### Table of density, elastic constant C11, Young's modulus and mean nearest-neighbour distance for crystals that contain tin

For 9 crystals that contain tin, the density, elastic constant C11, Young's modulus and mean nearest-neighbour distance were calculated with PET-OMat-S, using UPET, and the results are collected in the table.

```
crystal    structure  density (g/cm³)  C11 (GPa)  Young's modulus (GPa)  mean nearest-neighbour distance (Å)
MgSnAs2          R3m              4.2         73                  46.33                                2.616
VNi2Sn       Heusler              8.7        154                  53.23                                2.615
ZnNiSn2        P-3m1              7.6        113                  81.64                                2.587
AgPdSn        I4/mmm              9.6        120                  75.82                                2.787
Sn3P4         P6_3/m              3.8         54                  36.77                                2.552
Ge7Sn5            R3              5.3         91                  74.22                                2.586
SiSnC2           R3m              5.3        323                 283.05                                1.964
Mn3Ru3Sn2       P4mm              9.6        157                 131.86                                2.671
GeSnSeS          R3m              5.1         76                  51.91                                2.719
```

Of all crystals in the table, SiSnC2 has the highest Young's modulus, at 283.05 GPa, and Sn3P4 the lowest, at 36.77 GPa. Crystals with a higher Young's modulus tend to have a higher elastic constant C11 as well. The tendency does not hold for ZnNiSn2 compared with VNi2Sn. With 81.64 GPa its Young's modulus is higher than the 53.23 GPa of VNi2Sn, while its elastic constant C11 of 113 GPa is lower than 154 GPa.